The table listed the minimum direct gaps of 10 crystals of three elements, calculated with HSE06 in PySCF 2.15.1. Before these calculations, all structures had been relaxed using PBEsol. Unlike the other columns, the mean atomic mass was derived from the formula rather than calculated.

```
crystal           structure  mean atomic mass (u)  minimum direct gap (eV)
Ca3SnSe               Pm-3m                  63.6                     0.34
GaAlSb2                P3m1                  85.1                     0.75
RbCaSb               P4/nmm                  82.4                     2.40
AlInAs2                 R3m                  72.9                     1.27
GaAl3As4              P-43m                  56.3                     2.02
BaTiO3     cubic perovskite                  46.6                     3.16
Ca4Te3Se              Pm-3m                  77.8                     2.48
Tl3SbS3                 R3m                 118.7                     1.68
KCdAs                P4/nmm                  75.5                     0.88
La2Br3Cl3               P-6                  78.0                     5.04
```

In these data, the minimum direct gap did not follow the mean atomic mass in any recognisable way.